The following table reports calculated densities of states near the Fermi level for 10 crystals that contain aluminium, obtained with PBE in VASP. The column for the mean atomic mass contains values derived from the chemical formulae, not from the calculations.

```
crystal      structure  mean atomic mass (u)  DOS within 0.2 eV of the Fermi level (states/eV per atom)
HfAlC2            R-3m                  57.4                                                       0.54
AlPt              P3m1                 111.0                                                       0.39
CaLiAlAu         F-43m                  67.7                                                       0.49
Na2Al2SiGe        P4mm                  33.4                                                       0.16
KYAl2Au2            Cm                  96.0                                                       0.53
Al3Ni           I4/mmm                  34.9                                                       0.50
Al4CuIrRu2        Pmmm                  70.7                                                       0.29
Al4CuRh           Cmmm                  45.7                                                       0.41
ScAl3       Cu3Au type                  31.5                                                       0.34
AlNi6Ru         P4/mmm                  60.0                                                       1.08
```

With a density of states near the Fermi level of 1.08 states/eV per atom, AlNi6Ru stands at the upper end of the range, while Na2Al2SiGe, at 0.16 states/eV per atom, marks the lower end. The mean atomic mass does not follow the density of states near the Fermi level in any clear way across the table. The density of states near the Fermi level of HfAlC2 (0.54 states/eV per atom) is close to that of KYAl2Au2 (0.53 states/eV per atom), while the mean atomic mass of HfAlC2 (57.4 u) departs clearly from that of KYAl2Au2 (96.0 u).